## Calculated distance to the site's neighbours and change in volume per atom of silver-doped crystals

This section collects the distance to the site's neighbours and change in volume per atom of 16 silver-doped crystals. Every value was obtained from MACE-MPA-0 calculations carried out in MACE.

```
crystal	crystal structure	defect	mean distance to neighbours (Å)	change in volume (%)
SrSiO3	cubic perovskite	Ag-doped, cell of 40 atoms	2.631	-0.50
Ti	P6/mmm	Ag-doped, cell of 36 atoms	2.981	-0.24
Au	hcp	Ag-doped, cell of 36 atoms	2.942	-0.04
CaMgNi4	F-43m	Ag-doped, cell of 24 atoms	2.944	0.16
ZnGeP2	I-42d	Ag-doped, cell of 40 atoms	2.450	0.24
PtS	P4_2/mmc	Ag-doped, cell of 32 atoms	2.456	0.71
ZnAu	CsCl type	Ag-doped, cell of 32 atoms	2.860	0.77
YCuO2	R-3m	Ag-doped, cell of 28 atoms	2.083	0.96
MgZnSe2	I-42d	Ag-doped, cell of 32 atoms	2.652	1.00
WSi2	I4/mmm	Ag-doped, cell of 27 atoms	2.667	1.10
WO3	P6/mmm	Ag-doped, cell of 24 atoms	2.029	1.37
SiGeO4	Cmmm	Ag-doped, −2.25% biaxial strain in the (001) plane, cell of 24 atoms	2.004	2.28
ZrO2	P4_2/nmc	Ag-doped, cell of 24 atoms	2.083	2.45
Si3SnO8	Pmmm	Ag-doped, cell of 36 atoms	2.049	3.64
LaAlO3	R-3c	Ag-doped, cell of 40 atoms	2.139	3.70
MgMoO4	C2/m	Ag-doped, cell of 24 atoms	2.307	4.40
```

Of the crystals listed, Ag-doped Ti has the largest distance to the site's neighbours (2.981 Å), while the smallest distance to the site's neighbours belongs to Ag-doped SiGeO4 (2.004 Å). Sorting the crystals by change in volume per atom reveals a general tendency for the distance to the site's neighbours to be smaller where the change in volume per atom is larger. Comparing Ag-doped MgMoO4 with Ag-doped WO3 shows a departure from the tendency: Ag-doped MgMoO4 has the larger change in volume per atom (4.40 % versus 1.37 %) but the larger distance to the site's neighbours (2.307 Å versus 2.029 Å). Another such case concerns Ag-doped WSi2 and Ag-doped ZnGeP2. Of the two, Ag-doped WSi2 has the larger change in volume per atom, 1.10 % as opposed to 0.24 %. Even so, its distance to the site's neighbours is larger, with 2.667 Å for Ag-doped WSi2 and 2.450 Å for Ag-doped ZnGeP2. Averaged over the 8 crystals that contain oxygen, the distance to the site's neighbours is 2.166 Å, compared with 2.744 Å for the others.